The band gaps given here for 8 crystals that contain silver are computed values. They come from optB88-vdW calculations carried out with Quantum ESPRESSO. All calculations start from structures that r2SCAN had already relaxed. Unlike the other columns, the mean atomic mass is not computed. It is fixed by the composition.

| crystal | mean atomic mass (u) | band gap (eV) |
|---|---|---|
| ZnAgAuGeTe4 (I-4) | 119 | 0.00 |
| GaAg2BS4 (I-4) | 53 | 1.57 |
| ZnAg2GeTe4 (I-4) | 108 | 0.00 |
| Ag3Ir3W4Mo2 (Pm) | 152 | 0.00 |
| Ag3SBr (Fmm2) | 87 | 0.41 |
| Ag3SBr (R3) | 87 | 0.58 |
| Ag3SBr (R32) | 87 | 0.33 |
| GaAg2BSe2S2 (C2) | 65 | 1.14 |

There is an inverse tendency between mean atomic mass and band gap. Crystals with a higher mean atomic mass mostly show a smaller band gap. The mean band gap is 0.81 eV for the 5 crystals that contain sulfur. It is 0.00 eV for all other crystals listed.

Some of these crystals exist only on paper. Calculations of this kind do not show whether all of them can be made.